Calculated formation energy and mean nearest-neighbour distance of crystals of space group Pmm2 that contain arsenic

We computed the formation energy and mean nearest-neighbour distance of 17 crystals of space group Pmm2 that contain arsenic at the PBE level in Quantum ESPRESSO 7.5, and the table gathers the values.

| crystal | formation energy (eV/atom) | mean nearest-neighbour distance (Å) |
|---|---|---|
| RbCdHg3As3 | −0.041 | 2.89 |
| GaInBiAs | −0.081 | 2.66 |
| RbCd3HgAs3 | −0.169 | 2.89 |
| Ga4AsN3 | −0.222 | 2.05 |
| GaIn7As4P4 | −0.245 | 2.56 |
| Ga3InSbAs3 | −0.246 | 2.55 |
| Al3SbAsP3 | −0.251 | 2.45 |
| AlGaIn2As4 | −0.310 | 2.54 |
| Ga3InAs3P | −0.320 | 2.46 |
| AlGaAsN | −0.335 | 2.12 |
| Al5GaAs6 | −0.463 | 2.48 |
| Al3InAsP3 | −0.489 | 2.43 |
| Al5GaAs3P3 | −0.523 | 2.42 |
| Al3GaAsP3 | −0.543 | 2.40 |
| BaPbAsBr | −0.870 | 2.98 |
| CaMgAsI | −0.922 | 2.76 |
| CaMgAsCl | −1.262 | 2.66 |

Comparing the mean nearest-neighbour distance with the formation energy, no clear trend emerges across these crystals.